The shear modulus, density and transverse speed of sound of crystals that contain vanadium

The table lists the calculated shear modulus, density and transverse speed of sound of 11 crystals that contain vanadium, obtained at the PET-OMat-S level with UPET.

```
crystal            shear modulus (GPa)  density (g/cm³)  transverse speed of sound (km/s)
NbVNi4 (Pmmn)                    73.72            8.523                             2.941
TaNb2V3N6 (P-6)                 152.88            7.832                             4.429
V3Cu2 (I4/mmm)                   57.51            7.210                             2.824
VMoC2 (P3m1)                    183.77            7.179                             5.059
Zr2VC3 (Immm)                   153.60            6.365                             4.912
VCrN2 (P4/mmm)                  116.37            6.208                             4.330
V2MoSnO8 (Immm)                  98.70            5.448                             4.256
NbVSi2 (R-3m)                    48.67            5.237                             3.049
VAl4HgSe8 (F-43m)                24.89            5.117                             2.205
V2Cd2O7 (C2/m)                   24.60            4.448                             2.352
TiVO4 (Pmc2_1)                   25.64            2.683                             3.092
```

Where the transverse speed of sound was higher, the shear modulus was usually higher too. One exception was TiVO4 compared with NbVNi4. Its transverse speed of sound was higher, at 3.092 km/s versus 2.941 km/s, but its shear modulus, at 25.64 GPa, was lower than the 73.72 GPa of NbVNi4.